Below are calculated mean nearest-neighbour distance and minimum direct gap for 8 crystals that contain lead. The calculations used rMS-RPBEl and ran in VASP. The mean atomic mass is not a calculated result. It follows directly from each formula.

| crystal | structure | mean nearest-neighbour distance (Å) | mean atomic mass (u) | minimum direct gap (eV) |
|---|---|---|---|---|
| SiPbO3 | cubic perovskite | 2.023 | 56.66 | 3.374 |
| PbTiO3 | P4mm | 1.994 | 60.61 | 3.025 |
| PbTiO3 | R3m | 2.012 | 60.61 | 2.529 |
| PbZrO3 | R3m | 2.116 | 69.28 | 3.281 |
| TaAlPb2O6 | P4/mmm | 2.103 | 71.83 | 1.683 |
| SnPbO3 | R3m | 2.135 | 74.78 | 2.179 |
| SnPbO3 | I4/mcm | 2.194 | 74.78 | 2.146 |
| HfPbO3 | R3m | 2.118 | 86.74 | 3.202 |

Sort the crystals by mean nearest-neighbour distance, and the mean atomic mass mostly climbs along with it. Not every crystal fits. SiPbO3 has a larger mean nearest-neighbour distance than PbTiO3 (P4mm), 2.023 Å against 1.994 Å. Yet its mean atomic mass is lower, 56.66 u against 60.61 u. By mean nearest-neighbour distance, PbZrO3 and HfPbO3 are almost twins, at 2.116 Å and 2.118 Å. By mean atomic mass they are not. It is 69.28 u for PbZrO3 and 86.74 u for HfPbO3.